# Table of Fermi velocity and lattice parameter a for crystals of space group I4/mmm that contain palladium

The table covers 6 crystals of space group I4/mmm that contain palladium. Its columns give the Fermi velocity and lattice parameter a. Every value comes from a calculation with optB88-vdW in SIESTA 5.4.2.

```
crystal  mean Fermi velocity (×10⁵ m/s)  a (Å)
Ti2Pd                             3.962   3.11
PdPb2                             7.340   3.45
PdSn2                             7.850   3.31
PdBi2                             8.448   3.45
Cd2Pd                            10.186   3.32
In2Pd                            11.092   3.73
```

In2Pd has the largest lattice parameter a in the table, at 3.73 Å. Ti2Pd has the smallest, at 3.11 Å. Crystals with a higher Fermi velocity mostly have a larger lattice parameter a as well. Cd2Pd and PdPb2 break the tendency. With 10.186 ×10⁵ m/s, the Fermi velocity of Cd2Pd is higher than the 7.340 ×10⁵ m/s of PdPb2. Its lattice parameter a, 3.32 Å, is smaller than the 3.45 Å of PdPb2.